The table below lists the minimum direct gap and effective hole mass of 11 crystals of space group Pmm2, calculated with r2SCAN in VASP. The structures were not relaxed in these runs. They had been relaxed earlier with PBE.

```
crystal     minimum direct gap (eV)  hole mass (mₑ)
BaTi2SnO6                       2.5             1.4
Al3Ga3AsP5                      1.9             0.3
Sc5In3N8                        1.4             0.7
KScHf2O6                        3.8             1.8
Mn4TeSe3                        0.8             0.2
B4P3N                           0.9             0.3
Al3In3AsP5                      1.7             0.3
CsLiTa2O6                       4.0             1.5
TaAlPb2O6                       1.9             0.5
Al3B3AsP5                       0.9             0.3
AlGaSbP                         0.7             0.2
```

- The minimum direct gap was largest for CsLiTa2O6 (4.0 eV) and smallest for AlGaSbP (0.7 eV).
- In most cases, the crystals with the larger effective hole mass also showed the larger minimum direct gap.
- The trend did not hold for Sc5In3N8 compared with Al3Ga3AsP5. Although Sc5In3N8 had the larger effective hole mass (0.7 mₑ versus 0.3 mₑ), its minimum direct gap (1.4 eV) was smaller than that of Al3Ga3AsP5 (1.9 eV).
- Of the entries, 4 contain oxygen. Their mean minimum direct gap was 3.0 eV, against 1.2 eV for the others.